## Minimum direct gap, ionisation energy and surface energy for a set of films that contain arsenic

The table lists the minimum direct gap, ionisation energy and surface energy of 9 films that contain arsenic, calculated with PBE in PySCF.

<table>
<tr><th>crystal</th><th>crystal structure</th><th>film</th><th>minimum direct gap (eV)</th><th>ionisation energy (eV)</th><th>surface energy (J/m²)</th></tr>
<tr><td>AlIn2Sb2As(11-20)</td><td>P3m1</td><td>9.0 Å</td><td>0.87</td><td>4.8</td><td>0.40</td></tr>
<tr><td>In2SbAs(11-20)</td><td>R3m</td><td>4.5 Å</td><td>1.52</td><td>4.9</td><td>0.30</td></tr>
<tr><td>Al2SbAs(11-20)</td><td>R3m</td><td>12.7 Å</td><td>1.22</td><td>5.0</td><td>0.56</td></tr>
<tr><td>InAs(11-20)</td><td>wurtzite</td><td>8.7 Å</td><td>1.04</td><td>5.0</td><td>0.38</td></tr>
<tr><td>AlGaAsN(11-20)</td><td>P3m1</td><td>5.4 Å</td><td>0.82</td><td>5.0</td><td>0.36</td></tr>
<tr><td>AlIn2As3(100)</td><td>I-4m2</td><td>4.3 Å</td><td>1.58</td><td>5.1</td><td>0.43</td></tr>
<tr><td>In3AsP2(100)</td><td>I-4m2</td><td>4.3 Å</td><td>1.65</td><td>5.3</td><td>0.43</td></tr>
<tr><td>Al3AsP2(010)</td><td>Imm2</td><td>17.8 Å</td><td>1.60</td><td>5.5</td><td>0.92</td></tr>
<tr><td>AlAs(110)</td><td>zinc blende</td><td>4.1 Å</td><td>2.20</td><td>5.5</td><td>0.58</td></tr>
</table>

- The data show a general trend of ionisation energy rising with minimum direct gap.
- In2SbAs(11-20) deviates from this trend: its minimum direct gap (1.52 eV) exceeds that of InAs(11-20) (1.04 eV), yet its ionisation energy (4.9 eV) is lower than that of InAs(11-20) (5.0 eV).
- The 3 crystals that contain antimony have a mean ionisation energy of 4.9 eV, against 5.2 eV for the remainder.